**Densities of states near the Fermi level for a set of crystals of space group I4/mmm**

Collected here are the densities of states near the Fermi level of 15 crystals of space group I4/mmm, as obtained from PBEsol calculations in CP2K 2026.2. The crystal structures had been relaxed beforehand with r2SCAN. Derived from the formula alone, the mean atomic mass is not a calculated result.

| crystal | mean atomic mass (u) | DOS within 0.2 eV of the Fermi level (states/eV per atom) |
|---|---|---|
| VW2 | 140 | 0.451 |
| Zn2CdO3 | 49 | 0.052 |
| BaRh2As2 | 99 | 0.635 |
| Zr2Cu | 82 | 0.623 |
| ZrCd3 | 107 | 0.465 |
| TiNb2CN2 | 46 | 0.345 |
| ZrZn3 | 72 | 0.365 |
| ZrRu2Si2 | 70 | 0.408 |
| LuGa2Ni2 | 86 | 0.768 |
| TiRu2CN2 | 48 | 1.093 |
| AlCu8 | 59 | 0.332 |
| BaZn2As2 | 84 | 0.065 |
| WSi2 | 80 | 0.085 |
| Bi2TeO2 | 116 | 0.053 |
| Zr4TiC2N3 | 48 | 0.310 |

No clear relation between mean atomic mass and density of states near the Fermi level appears in this table. The density of states near the Fermi level spans from 0.052 states/eV per atom for Zn2CdO3 up to 1.093 states/eV per atom for TiRu2CN2. Taken on their own, the 3 crystals that contain zinc give a mean density of states near the Fermi level of 0.161 states/eV per atom, against 0.464 states/eV per atom for the rest.